Calculations with PBE in VASP 6.6.1 were carried out for 8 crystals of space group Cm. The resulting mean nearest-neighbour distance, formation energy and density are summarized in the table. It should be kept in mind that the mean atomic mass follows from the formula and is not a calculated result.

| crystal | mean nearest-neighbour distance (Å) | formation energy (eV/atom) | mean atomic mass (u) | density (g/cm³) |
|---|---|---|---|---|
| Ge2Sb2Te5 | 2.852 | −0.066 | 114.09 | 5.89 |
| Cu2AuAsSeS3 | 2.343 | −0.071 | 71.77 | 5.69 |
| MgCd4Se2S3 | 2.697 | −0.646 | 72.81 | 5.64 |
| Be3Cd5Te8 | 2.613 | −0.361 | 100.62 | 5.46 |
| LaAlO3 | 1.902 | −3.099 | 42.78 | 4.85 |
| Si5Sn3 | 2.491 | 0.219 | 62.07 | 4.01 |
| GaB4P5 | 2.009 | −0.294 | 26.78 | 3.36 |
| Al5AsP2N2 | 2.076 | −0.694 | 29.98 | 3.04 |

Values of the mean nearest-neighbour distance range from 1.902 Å for LaAlO3 to 2.852 Å for Ge2Sb2Te5. Crystals with a higher mean atomic mass tend to have a larger mean nearest-neighbour distance as well. Counter to the trend, Cu2AuAsSeS3 shows a mean nearest-neighbour distance of 2.343 Å, which is smaller than the 2.491 Å found for Si5Sn3, even though Cu2AuAsSeS3 has the higher mean atomic mass (71.77 u against 62.07 u).